Listed here are 6 crystals that contain ruthenium with their Fermi velocity and density of states near the Fermi level, calculated at the PBEsol level using GPAW. The geometry of each crystal comes from a prior relaxation with r2SCAN. Unlike the other columns, the mean atomic mass was not calculated but derived from the formula of each crystal.

```
crystal           mean Fermi velocity (×10⁵ m/s)  DOS within 0.2 eV of the Fermi level (states/eV per atom)  mean atomic mass (u)
PdRu (P4/mmm)                               3.75                                                       1.56                   104
PdRu (R-3m)                                 3.84                                                       1.41                   104
PdRu (CsCl type)                            4.74                                                       1.11                   104
RuW3 (P2/m)                                 4.45                                                       0.87                   163
TiRu2W (P4/mmm)                             4.37                                                       0.74                   108
AlCuRuW (Pmmm)                              5.05                                                       0.48                    94
```

The Fermi velocity ranges from 3.75 ×10⁵ m/s for PdRu (P4/mmm) to 5.05 ×10⁵ m/s for AlCuRuW. A higher Fermi velocity usually goes with a lower density of states near the Fermi level in this table. Compared with TiRu2W, PdRu (CsCl type) has a higher Fermi velocity, 4.74 ×10⁵ m/s against 4.37 ×10⁵ m/s. Its density of states near the Fermi level, however, is higher: 1.11 states/eV per atom for PdRu (CsCl type) and 0.74 states/eV per atom for TiRu2W. The 3 crystals that contain palladium have a mean Fermi velocity of 4.11 ×10⁵ m/s, and the others one of 4.62 ×10⁵ m/s.